For 16 point defects in crystals that contain tellurium, the table gives the change in volume per atom and distance to the site's neighbours as calculated in the unnamed code at the PBEsol level.

| crystal | crystal structure | defect | change in volume (%) | mean distance to neighbours (Å) |
|---|---|---|---|---|
| CdHgTeS | R3m | Cu-doped, cell of 28 atoms | −2.702 | 2.45 |
| Pb7Te2S5 | C2/m | Cu-doped, cell of 28 atoms | −2.296 | 2.77 |
| PbTe | rock salt | 3.7% Re | −1.612 | 2.75 |
| PtTeS | Cm | As-doped, cell of 36 atoms | −1.330 | 2.50 |
| Zn4Cd8Te4Se5S3 | P1 | 6.25% Au | −0.971 | 2.69 |
| Sn3Pb3Te4Se2 | C2/m | 16.7% In | −0.545 | 3.10 |
| BaYAgTe3 | Cmcm | Sb-doped, cell of 36 atoms | −0.406 | 2.95 |
| Cu2HgSiTe4 | I-42m | Ga-doped, cell of 40 atoms | −0.145 | 2.72 |
| MgCd2Hg2Te5 | I-4m2 | Bi-doped, cell of 30 atoms | 0.411 | 2.81 |
| Mg2Cd3Te3Se2 | Cm | Br-doped, cell of 30 atoms | 0.452 | 2.87 |
| CdPb3Te4 | R-3m | In-doped, cell of 32 atoms | 0.490 | 3.10 |
| ThGeTe | I4/mmm | 10% Sn | 0.893 | 3.08 |
| Mg2Hg2TeSe3 | R3m | Br-doped, cell of 32 atoms | 1.692 | 2.91 |
| Cd2TeSe | P3m1 | Bi-doped, cell of 32 atoms | 2.177 | 2.97 |
| PdTe | NiAs type | 4.17% Bi | 2.314 | 3.00 |
| LiInTe2 | I-42d | Pb-doped, cell of 32 atoms | 4.160 | 3.09 |

Of all entries, Pb-doped LiInTe2 has the largest change in volume per atom (4.160 %) and Cu-doped CdHgTeS the smallest change in volume per atom (−2.702 %). There is a tendency for the distance to the site's neighbours to be larger when the change in volume per atom is larger. Br-doped Mg2Hg2TeSe3 and Sn3Pb3Te4Se2 with 16.7% In run counter to this tendency. The change in volume per atom of Br-doped Mg2Hg2TeSe3 (1.692 %) exceeds that of Sn3Pb3Te4Se2 with 16.7% In (−0.545 %), whereas the distance to the site's neighbours of Br-doped Mg2Hg2TeSe3 (2.91 Å) is smaller than that of Sn3Pb3Te4Se2 with 16.7% In (3.10 Å). PdTe with 4.17% Bi is another exception: it has the larger change in volume per atom (2.314 % against 0.490 % for In-doped CdPb3Te4), yet its distance to the site's neighbours is smaller (3.00 Å against 3.10 Å). For the 4 entries that contain sulfur, the mean change in volume per atom comes to −1.825 %. The other entries average 0.823 %.